Crystals of space group I4/mmm and their mean nearest-neighbour distance, density of states near the Fermi level and density

Table entries give the mean nearest-neighbour distance, density of states near the Fermi level and density for 14 crystals of space group I4/mmm. These values come from PBE calculations carried out in CP2K 2026.2. The column of mean atomic masses is derived from the formula, not from the calculations.

\begin{tabular}{lrrrr}
\hline
crystal & mean nearest-neighbour distance (Å) & mean atomic mass (u) & DOS within 0.2 eV of the Fermi level (states/eV per atom) & density (g/cm³) \\
\hline
Ag2PdH4 & 1.8684 & 46.6 & 0.04 & 7.045 \\
MoSi2 & 2.6101 & 50.7 & 0.09 & 6.190 \\
GaCu2 & 2.5839 & 65.6 & 0.27 & 8.210 \\
CdCu2 & 2.6041 & 79.8 & 0.30 & 8.827 \\
Al4Cu & 2.7103 & 34.3 & 0.35 & 3.725 \\
Al4Pt & 2.7560 & 60.6 & 0.39 & 6.359 \\
LiCd2P2 & 2.7245 & 58.7 & 0.40 & 4.496 \\
NaLi2Ga2 & 2.6996 & 35.3 & 0.41 & 2.666 \\
CaCo2Ge2 & 2.5018 & 60.6 & 0.47 & 6.091 \\
LuRu2Si2 & 2.5293 & 86.7 & 0.51 & 8.787 \\
ZrCo2Si2 & 2.3727 & 53.1 & 0.52 & 6.528 \\
Nb2W2Mo & 2.7691 & 129.9 & 0.55 & 12.831 \\
SnBi4 & 3.3705 & 190.9 & 0.61 & 9.899 \\
Ga3W & 2.7167 & 98.3 & 0.74 & 10.431 \\
\hline
\end{tabular}

The density ranges from 2.666 g/cm³ for NaLi2Ga2 to 12.831 g/cm³ for Nb2W2Mo. In general, the mean atomic mass rises with the density, though not in every case. Ag2PdH4 and CaCo2Ge2 run against this tendency. Ag2PdH4 has the higher density (7.045 g/cm³ against 6.091 g/cm³), yet its mean atomic mass is lower (46.6 u against 60.6 u). The heavier atoms of CaCo2Ge2 would, taken alone, make it denser than Ag2PdH4. Its atoms, however, take up more room. The volume per atom is 16.531 Å³ for CaCo2Ge2 and 10.984 Å³ for Ag2PdH4. Since density is mean atomic mass over volume per atom, this difference decides the outcome.